Quantum ESPRESSO calculations at the PBEsol level provide the elastic constant C13 and density listed here for 8 crystals that contain barium.

| crystal | structure | C13 (GPa) | density (g/cm³) |
|---|---|---|---|
| BaO2 | I4/mmm | 36.8 | 5.8 |
| Ba2PCl | R-3m | 21.4 | 4.2 |
| BaCa2S3 | P-3m1 | 37.8 | 3.4 |
| BaLaAlO4 | I4mm | 103.3 | 6.5 |
| BaCuSF | P4/nmm | 54.1 | 5.7 |
| BaClF | P4/nmm | 38.3 | 4.7 |
| Ba2Hg | I4/mmm | 10.1 | 6.2 |
| BaSe3 | P-42_1m | 22.0 | 5.7 |

Of all entries, BaLaAlO4 has the highest density, at 6.5 g/cm³, and BaCa2S3 the lowest, at 3.4 g/cm³. There is no clear link between density and elastic constant C13 among these crystals.